# Crystals of space group Cmcm and their maximum atomic spin moment and density of states near the Fermi level

This table covers 6 crystals of space group Cmcm. For each, it gives the maximum atomic spin moment and density of states near the Fermi level. We calculated them with LDA in VASP. A separate relaxation with PBEsol gave the crystal structures used here.

```
crystal    max. spin moment of an atom (μB)  DOS within 0.2 eV of the Fermi level (states/eV per atom)
CsCuBrCl2                               0.4                                                        0.9
FeB                                     1.1                                                        0.9
AlCoRu                                  1.3                                                        1.1
MnB                                     1.5                                                        0.8
LaMnSi2                                 1.7                                                        0.6
ThMnSe3                                 4.0                                                        0.3
```

ThMnSe3 has the largest maximum atomic spin moment in the table, 4.0 μB. CsCuBrCl2 has the smallest, 0.4 μB. There is an inverse trend between the density of states near the Fermi level and the maximum atomic spin moment. Crystals with a higher density of states near the Fermi level mostly show a smaller maximum atomic spin moment.

An exception is AlCoRu. Its density of states near the Fermi level of 1.1 states/eV per atom is higher than the 0.9 states/eV per atom of CsCuBrCl2. Its maximum atomic spin moment of 1.3 μB is larger than the 0.4 μB of CsCuBrCl2. We can split the table in two. The 3 crystals that contain manganese average 2.4 μB in maximum atomic spin moment. The others average 0.9 μB.